Defect formation energy, maximum shift of a host atom and outward shift of the neighbours calculated for point defects in crystals that contain magnesium

The table below gives defect formation energy, maximum shift of a host atom and outward shift of the neighbours for 7 point defects in crystals that contain magnesium. All values were obtained from MACE-MPA-0 calculations carried out in MACE.

| crystal | crystal structure | defect | defect formation energy (eV) | max. shift of a host atom (Å) | mean outward shift of neighbours (Å) |
|---|---|---|---|---|---|
| MgAlInO4 | R3m | Mg vacancy, cell of 27 atoms | 7.8 | 0.139 | 0.132 |
| MgZnO2 | R3m | O vacancy (next to 1 Mg and 3 Zn), cell of 27 atoms | 4.8 | 0.291 | −0.181 |
| Mg3ZnS4 | Cmmm | Mg vacancy (site 2 of 2), cell of 31 atoms | 4.6 | 0.257 | 0.077 |
| Mg3Zn5Se4S4 | Pm | Zn vacancy (site 4 of 5), cell of 31 atoms | 3.1 | 0.153 | 0.000 |
| LiMgN | Pnma | Mg vacancy, cell of 23 atoms | 3.0 | 2.311 | −0.004 |
| Mg2CdPI2Cl | P4/mmm | P-on-I antisite, cell of 28 atoms | 2.0 | 0.399 | −0.379 |
| CaMgSi | Pnma | Mg-on-Si antisite, cell of 24 atoms | 2.0 | 0.113 | 0.104 |

- In general, the outward shift of the neighbours is smaller where the maximum shift of a host atom is larger, with some exceptions.
- Compared with the Mg-on-Si antisite in CaMgSi, the Mg vacancy in MgAlInO4 has a larger maximum shift of a host atom (0.139 Å versus 0.113 Å) but an outward shift of the neighbours that is larger (0.132 Å versus 0.104 Å), contrary to the general tendency.
- Among these crystals, the Mg vacancy in MgAlInO4 has the largest outward shift of the neighbours, 0.132 Å, and the P-on-I antisite in Mg2CdPI2Cl the smallest, −0.379 Å.

Each defect is neutral, and its energy is defined for atoms exchanged with the pure elements.